Computed net spin moment per atom and degree of spin polarisation near the Fermi level for crystals that contain cobalt

Table 1 lists the net spin moment per atom and degree of spin polarisation near the Fermi level of 6 crystals that contain cobalt, calculated at the HLE17 level with VASP. Structural relaxation had been carried out beforehand with PBEsol. The mean atomic mass is not a calculated quantity but follows directly from the chemical formula.

```
crystal	structure	mean atomic mass (u)	net moment per atom (μB)	degree of spin polarisation (%)
Mn4Al5Co	P4/mmm	41.4	1.2	45
Al3Co4	I4/mmm	45.2	0.7	46
Mn4Co2SiGe	P-4m2	54.8	2.0	60
Co8Pt	I4/mmm	74.1	1.6	73
Mn4Co2SiPb	P-4m2	71.6	2.1	50
AlCo3	Cu3Au type	50.9	1.1	45
```

Among the crystals listed, the largest net spin moment per atom is found for Mn4Co2SiPb, at 2.1 μB, while Al3Co4 has the smallest, at 0.7 μB. With few exceptions, the net spin moment per atom is larger where the mean atomic mass is higher. For Al3Co4 and Mn4Al5Co, the trend does not hold: the mean atomic mass is 45.2 u for Al3Co4 and 41.4 u for Mn4Al5Co, whereas the net spin moment per atom is 0.7 μB and 1.2 μB, respectively, so the net spin moment per atom of Al3Co4 is smaller. A mean net spin moment per atom of 1.0 μB is found for the 3 crystals that contain aluminium, and one of 1.9 μB for all others.